# Data for point defects in crystals that contain tantalum: distance to the site's neighbours and change in volume per atom

The following table contains calculated values of the distance to the site's neighbours and change in volume per atom for 13 point defects in crystals that contain tantalum. The calculations were carried out in SIESTA 5.4.2 with LDA.

```
crystal     crystal structure                                              defect  mean distance to neighbours (Å)  change in volume (%)
Ta2NbN3                 P-62c                                               25% V                            2.096                −2.923
TaNbP2                     Cm                                              25% Mo                            2.476                −1.295
HfTaW2Se8               P-6m2                                             4.17% P                            2.494                −0.916
Ta3MoSe8                   Cm                                             6.25% P                            2.420                −0.516
TaSe2               CdI2 type    11.1% Al, −3% biaxial strain in the (0001) plane                            2.487                −0.468
TaMoTe3S                 P3m1                                            16.7% Bi                            2.942                −0.310
TaMoSe2S2                P3m1                           P-doped, cell of 24 atoms                            2.421                −0.037
Ta2Mo2TeS7                 Cm                                            14.3% As                            2.648                 0.393
TaMoS4                  P-6m2  6.25% As, −1.2% biaxial strain in the (0001) plane                            2.620                 0.891
TaNb4N5                  Amm2                                               20% C                            2.215                 1.023
Ta2O5                    C2/c                                               10% N                            1.944                 1.247
ScTaSi2O8               I-4m2                                              25% Al                            1.730                 1.883
Ta                        bcc                                             6.25% Y                            2.918                 2.680
```

Of the crystals listed, TaMoTe3S with 16.7% Bi has the largest distance to the site's neighbours, at 2.942 Å, and ScTaSi2O8 with 25% Al the smallest, at 1.730 Å. No consistent connection is found between the distance to the site's neighbours and the change in volume per atom of the crystals listed.